We calculated the density, mean nearest-neighbour distance and bulk modulus of 12 crystals that contain indium with PBEsol, using VASP. The table shows the results.

```
crystal               density (g/cm³)  mean nearest-neighbour distance (Å)  bulk modulus (GPa)
In2Si (antifluorite)            5.806                                2.882                51.0
Ga4InSb5 (I-4)                  5.601                                2.667                49.2
In4SbAs3 (Amm2)                 5.608                                2.660                51.4
ScInSe3 (P6_3/mmc)              5.022                                2.647                61.2
AlGaIn2Sb3As (Pmm2)             5.281                                2.628                49.7
InAgSe2 (P3m1)                  5.730                                2.578                50.6
GaInBiAs (R3m)                  6.503                                2.573                47.8
AlGaIn2Se6 (P-6m2)              5.459                                2.567                64.8
Ga2InSbAs2 (Imm2)               5.532                                2.517                57.5
In6As4PN (Pmm2)                 5.677                                2.450                63.8
GaInCdSiAs4 (I-4)               5.288                                2.446                64.4
In5P3N2 (Imm2)                  5.536                                2.310                82.2
```

As a tendency, the bulk modulus decreases as the mean nearest-neighbour distance increases, so crystals with a larger mean nearest-neighbour distance mostly show a lower bulk modulus. The tendency does not hold for In2Si and GaInBiAs. Although the mean nearest-neighbour distance of In2Si is larger (2.882 Å against 2.573 Å), its bulk modulus is higher (51.0 GPa against 47.8 GPa). The tendency also fails for In4SbAs3 and AlGaIn2Sb3As. Although In4SbAs3 has the larger mean nearest-neighbour distance, 2.660 Å against 2.628 Å for AlGaIn2Sb3As, its bulk modulus of 51.4 GPa is higher than that of AlGaIn2Sb3As, which is 49.7 GPa. These calculations do not show whether all of these crystals can be made, and some of them exist only on paper.